### Calculated formation energy and density of states near the Fermi level for crystals that contain germanium

Below are the formation energy and density of states near the Fermi level of 16 crystals that contain germanium. They were calculated with CP2K 2026.2, using PBE.

```json
[
  {"crystal": "Ti3AlGe (Pm-3m)", "formation energy (eV/atom)": 0.26, "DOS within 0.2 eV of the Fermi level (states/eV per atom)": 0.969},
  {"crystal": "HfTiCo4Ge4 (Cmmm)", "formation energy (eV/atom)": -0.26, "DOS within 0.2 eV of the Fermi level (states/eV per atom)": 0.672},
  {"crystal": "Nb2GeC (R-3m)", "formation energy (eV/atom)": -0.45, "DOS within 0.2 eV of the Fermi level (states/eV per atom)": 0.620},
  {"crystal": "IrWGe2 (Heusler)", "formation energy (eV/atom)": 0.25, "DOS within 0.2 eV of the Fermi level (states/eV per atom)": 0.620},
  {"crystal": "Hf3Ge2PbC2 (Cmm2)", "formation energy (eV/atom)": 0.14, "DOS within 0.2 eV of the Fermi level (states/eV per atom)": 0.611},
  {"crystal": "MoGeSnC (Pmm2)", "formation energy (eV/atom)": 0.69, "DOS within 0.2 eV of the Fermi level (states/eV per atom)": 0.532},
  {"crystal": "Co2SiGe (Pmn2_1)", "formation energy (eV/atom)": -0.27, "DOS within 0.2 eV of the Fermi level (states/eV per atom)": 0.438},
  {"crystal": "TiWGe4 (P4/mmm)", "formation energy (eV/atom)": -0.08, "DOS within 0.2 eV of the Fermi level (states/eV per atom)": 0.375},
  {"crystal": "ZrTiSi2Ge2 (F222)", "formation energy (eV/atom)": -0.46, "DOS within 0.2 eV of the Fermi level (states/eV per atom)": 0.364},
  {"crystal": "Si3Ge2SnC2 (Pmm2)", "formation energy (eV/atom)": 0.43, "DOS within 0.2 eV of the Fermi level (states/eV per atom)": 0.338},
  {"crystal": "TaSi2Ge2C (Imm2)", "formation energy (eV/atom)": 0.29, "DOS within 0.2 eV of the Fermi level (states/eV per atom)": 0.320},
  {"crystal": "TaMoSi3Ge (Amm2)", "formation energy (eV/atom)": -0.36, "DOS within 0.2 eV of the Fermi level (states/eV per atom)": 0.271},
  {"crystal": "Si3Ge2SnC2 (Pm)", "formation energy (eV/atom)": 0.21, "DOS within 0.2 eV of the Fermi level (states/eV per atom)": 0.253},
  {"crystal": "SiGe4C3 (P3m1)", "formation energy (eV/atom)": 1.13, "DOS within 0.2 eV of the Fermi level (states/eV per atom)": 0.209},
  {"crystal": "SiGe2Pb (R3m)", "formation energy (eV/atom)": 0.23, "DOS within 0.2 eV of the Fermi level (states/eV per atom)": 0.147},
  {"crystal": "SiGe5Sn4 (Imm2)", "formation energy (eV/atom)": 0.09, "DOS within 0.2 eV of the Fermi level (states/eV per atom)": 0.100}
]
```

In these results, formation energy and density of states near the Fermi level did not appear to be related in any clear way. Some of these crystals exist only on paper, and calculations of this kind did not establish whether all of them can be made.